Below are 6 crystals of two elements with their net spin moment per atom and density of states near the Fermi level. All values were calculated in VASP at the rev-vdW-DF2 level. Structures were relaxed beforehand with r2SCAN.

| crystal | net moment per atom (μB) | DOS within 0.2 eV of the Fermi level (states/eV per atom) |
|---|---|---|
| VO2 (rutile) | 0.334 | 0.5 |
| Al3Fe4 (I4/mmm) | 1.167 | 0.6 |
| VAg3 (Cu3Au type) | 0.875 | 0.7 |
| VCu3 (P6_3/mmc) | 0.447 | 0.9 |
| Co7Ir3 (P3m1) | 1.153 | 1.1 |
| Co4W (I4/m) | 0.724 | 1.3 |

Of all entries, Al3Fe4 shows the largest net spin moment per atom (1.167 μB) and VO2 the smallest (0.334 μB). The net spin moment per atom does not follow the density of states near the Fermi level in any obvious way across these crystals. The 3 crystals that contain vanadium have a mean net spin moment per atom of 0.552 μB, the others one of 1.015 μB.